Table: volume per atom, density, band gap and formation energy of crystals that contain indium

We ran r2SCAN+D4 calculations in the unnamed plane-wave code for 9 crystals that contain indium. The table gives the resulting volume per atom, density, band gap and formation energy for each of them.

```
crystal     structure  volume per atom (Å³)  density (g/cm³)  band gap (eV)  formation energy (eV/atom)
AlIn3O6            Cm                 12.01            6.461          1.843                     -2.1008
AlGaIn2O6          Cm                 11.11            6.314          2.549                     -2.1971
BeInN          P2_1/c                 13.21            5.777          0.000                     -0.5015
Al2GaInO6          R3                  9.69            5.735          4.052                     -2.6271
GaIn2Sb3         P3m1                 32.72            5.622          0.000                     -0.1974
GaIn2As2P          Cm                 25.27            5.259          0.643                     -0.3909
In6TeSe2S3         Cm                 29.37            5.043          0.961                     -0.6607
Al2In3As5       I-4m2                 25.84            4.968          0.913                     -0.4540
InCuCl4          P2/m                 22.99            3.854          0.866                     -1.1045
```

Crystals with a larger volume per atom mostly have a higher formation energy as well. This does not hold for In6TeSe2S3 and GaIn2As2P. The volume per atom of In6TeSe2S3 is larger (29.37 Å³ against 25.27 Å³), but its formation energy of -0.6607 eV/atom is lower than the -0.3909 eV/atom of GaIn2As2P. The largest volume per atom in the table belongs to GaIn2Sb3, with 32.72 Å³, and the smallest to Al2GaInO6, with 9.69 Å³. If you take only the 3 crystals that contain oxygen, the mean volume per atom is 10.94 Å³, compared with 24.90 Å³ for the rest.